Films with (100) faces: computed ionisation energy, minimum direct gap and electron affinity

We look at 10 films with (100) faces in this table. The ionisation energy, minimum direct gap and electron affinity were calculated with HSE06@PBE, using GPAW 26.7.0. The structures used here come from an earlier relaxation with PBEsol.

| crystal | crystal structure | film | ionisation energy (eV) | minimum direct gap (eV) | electron affinity (eV) |
|---|---|---|---|---|---|
| IrSbTe(100) | Pca2_1 | 16.0 Å | 5.16 | 0.82 | 4.452 |
| Te8Se(100) | C2 | 11.1 Å | 4.98 | 0.99 | 3.988 |
| NaMgAs(100) | P4/nmm | 10.9 Å | 4.62 | 1.47 | 3.219 |
| Ga2InAs2P(100) | I-4m2 | 4.0 Å | 5.37 | 1.87 | 3.497 |
| GaInTe5(100) | I-4 | 7.9 Å | 5.71 | 1.88 | 3.831 |
| Zn6Te5Se(100) | C2 | 19.1 Å | 5.68 | 2.32 | 3.362 |
| InAlN2(100) | Pmn2_1 | 9.9 Å | 6.35 | 2.46 | 3.936 |
| TaPO5(100) | – | 10 Å, O at the surface | 8.84 | 4.69 | 4.350 |
| Zr3Hf2O10(100) | – | 9 Å, Hf at the surface | 6.34 | 5.07 | 1.309 |
| NbGaO4(100) | C2/m | 11.9 Å | 8.93 | 5.44 | 3.622 |

Compare the minimum direct gap with the ionisation energy. On the whole, a larger minimum direct gap comes with a higher ionisation energy. Compare NaMgAs(100) with IrSbTe(100). The minimum direct gap is 1.47 eV for NaMgAs(100) and 0.82 eV for IrSbTe(100). By the tendency, you would expect the opposite of what we find: the ionisation energy of NaMgAs(100) is lower, 4.62 eV against 5.16 eV. NbGaO4(100) has the largest minimum direct gap in the table, at 5.44 eV. IrSbTe(100) has the smallest minimum direct gap, at 0.82 eV. The 3 crystals that contain oxygen have a mean minimum direct gap of 5.07 eV. For the others the mean is 1.69 eV.